## Crystals of space group P3m1 that contain tin and their calculated formation energy, mean nearest-neighbour distance and density

For 9 crystals of space group P3m1 that contain tin, the formation energy, mean nearest-neighbour distance and density were calculated with PBEsol, using VASP, and the results are collected in the table. The mean atomic mass in the table is not a calculated result but follows directly from the formula.

```
crystal     mean atomic mass (u)  formation energy (eV/atom)  mean nearest-neighbour distance (Å)  density (g/cm³)
ZrSi5SnC5                   34.2                       0.120                                1.967            4.373
MgSnN2                      42.8                      -0.358                                2.046            5.058
SiGe2Sn                     73.0                       0.099                                2.470            4.895
SiGeSn                      73.1                       0.112                                2.487            4.773
Ga5GeSn2                    82.3                       0.115                                2.609            5.771
Co4Ag5Sn3                   94.3                       0.172                                2.594           10.039
AgSn                       113.3                       0.067                                2.904            8.811
Ni4Au5Sn3                  131.3                      -0.027                                2.630           13.647
InAg3Au3Sn                 143.5                      -0.093                                2.910           13.191
```

The highest density in this set belongs to Ni4Au5Sn3 (13.647 g/cm³) and the lowest to ZrSi5SnC5 (4.373 g/cm³). Crystals with a higher mean atomic mass tend to have a higher density as well. The mean atomic mass of SiGeSn is higher than that of MgSnN2, 73.1 u compared with 42.8 u, and still its density is lower: 4.773 g/cm³ for SiGeSn, 5.058 g/cm³ for MgSnN2. Why is SiGeSn less dense than MgSnN2 when its atoms are heavier? They take up more room, at 25.4 Å³ per atom against 14.0 Å³. Splitting the table into the 3 crystals that contain silicon and the rest gives mean density values of 4.680 g/cm³ and 9.419 g/cm³.